Listed here are 8 crystals of two elements together with their band gaps. The calculations used LDA as implemented in PySCF 2.15.1. The structures used here had earlier been relaxed with rVV10. The mean atomic mass follows directly from each formula and is not a result of the calculations.

| crystal | mean atomic mass (u) | band gap (eV) |
|---|---|---|
| BN (P-6m2) | 12.4 | 4.15 |
| AlN (P-6m2) | 20.5 | 1.88 |
| MgCl2 (CdI2 type) | 31.7 | 4.85 |
| MoCl3 (C2/m) | 50.6 | 0.86 |
| GeS (Pnma) | 52.3 | 1.21 |
| CrTe2 (P-3m1) | 102.4 | 0.00 |
| WSe2 (P6_3/mmc) | 113.9 | 0.95 |
| WTe2 (R3m) | 146.3 | 0.84 |

At the top of the range in band gap stands MgCl2 with 4.85 eV. At the bottom stands CrTe2 with 0.00 eV. As a rule, the entries with a larger band gap are those with a lower mean atomic mass. Compare MgCl2 with BN. MgCl2 has the larger band gap, 4.85 eV against 4.15 eV, and still its mean atomic mass of 31.7 u is higher than the 12.4 u of BN.